# Calculated Grüneisen parameter, longitudinal speed of sound, linear thermal expansion coefficient at 300 K and entropy at 298 K for crystals of four elements

We calculated the Grüneisen parameter, longitudinal speed of sound, linear thermal expansion coefficient at 300 K and entropy at 298 K of 8 crystals of four elements with PBEsol, using VASP, and list them in the table.

| crystal | structure | Grüneisen parameter at 300 K | longitudinal speed of sound (km/s) | linear thermal expansion at 300 K (×10⁻⁶/K) | entropy at 298 K (J/(K·mol of atoms)) |
|---|---|---|---|---|---|
| CdSiAsP | I2_12_12_1 | 0.613 | 5.165 | 4.50 | 30 |
| Na2LiCo3O6 | C2/m | 1.742 | 7.375 | 13.39 | 15 |
| Al2InCu3O6 | C2/m | 0.930 | 6.629 | 5.59 | 19 |
| CaCdC2O6 | R-3 | 0.860 | 5.948 | 7.63 | 19 |
| Cs2InAgCl6 | Fm-3m | 1.780 | 3.421 | 26.16 | 46 |
| Cu2HgSiSe4 | I-42m | 0.876 | 4.027 | 7.41 | 38 |
| BeCdTeSe | Pmm2 | 0.809 | 4.003 | 7.34 | 35 |
| BaSr3Br2N2 | Pm | 1.523 | 4.113 | 16.55 | 38 |

Of the crystals in the table, Na2LiCo3O6 has the highest longitudinal speed of sound, at 7.375 km/s, while Cs2InAgCl6 has the lowest, at 3.421 km/s. On the whole, the entropy at 298 K is lower where the longitudinal speed of sound is higher, although the rule is not strict. One exception is BaSr3Br2N2, which has a higher longitudinal speed of sound than BeCdTeSe (4.113 km/s against 4.003 km/s) but a higher entropy at 298 K (38 J/(K·mol of atoms) against 35 J/(K·mol of atoms)). The 3 crystals that contain oxygen have a mean longitudinal speed of sound of 6.651 km/s, against 4.146 km/s for the others.